None of the numbers below were measured. The minimum direct gap, electron affinity and ionisation energy of these 13 films that contain oxygen were calculated with HSE06@PBE in GPAW 26.7.0. For the geometry, an earlier relaxation with r2SCAN was used.

```
crystal          crystal structure    film  minimum direct gap (eV)  electron affinity (eV)  ionisation energy (eV)
BaO(001)                 rock salt  13.7 Å                    3.391                     0.9                   4.266
La2O3(0001)                  P-3m1  18.1 Å                    5.804                     1.0                   6.582
BaO2(001)                   I4/mmm   6.9 Å                    4.187                     1.5                   5.660
LaTaO4(010)                   P2/c   5.7 Å                    6.377                     1.6                   7.936
AlPO4(110)                  C222_1   5.1 Å                    7.724                     2.1                   9.773
Al2CO(11-20)                 P-6m2   6.9 Å                    3.598                     2.6                   5.866
Li3Al2GaO6(010)               C2/m   4.3 Å                    4.104                     2.6                   6.719
MgZnO2(010)                 Pmc2_1  22.4 Å                    3.449                     3.1                   6.511
Bi2SeO2(101)                I4/mmm   3.7 Å                    2.720                     3.2                   5.602
AlGaO3(010)                     Cc   8.4 Å                    4.962                     3.5                   8.463
ZnSnO3(0001)                   R-3   4.7 Å                    4.204                     3.8                   7.957
TaAlO4(110)                 I4_1md   9.2 Å                    5.002                     4.1                   9.145
Ag2SO4(010)                   Fddd  11.3 Å                    3.210                     4.5                   7.547
```

Crystals with a higher ionisation energy tend to have a larger minimum direct gap as well, though not in every case. The trend does not hold for Ag2SO4(010) and BaO2(001). With 7.547 eV against 5.660 eV, Ag2SO4(010) is the one whose ionisation energy is higher, but its minimum direct gap is smaller (3.210 eV against 4.187 eV). With 7.936 eV and 7.957 eV, LaTaO4(010) and ZnSnO3(0001) are almost twins in ionisation energy. Their minimum direct gap is another matter: 6.377 eV for LaTaO4(010), 4.204 eV for ZnSnO3(0001). AlPO4(110) has the largest minimum direct gap in the table, at 7.724 eV, and Bi2SeO2(101) the smallest, at 2.720 eV.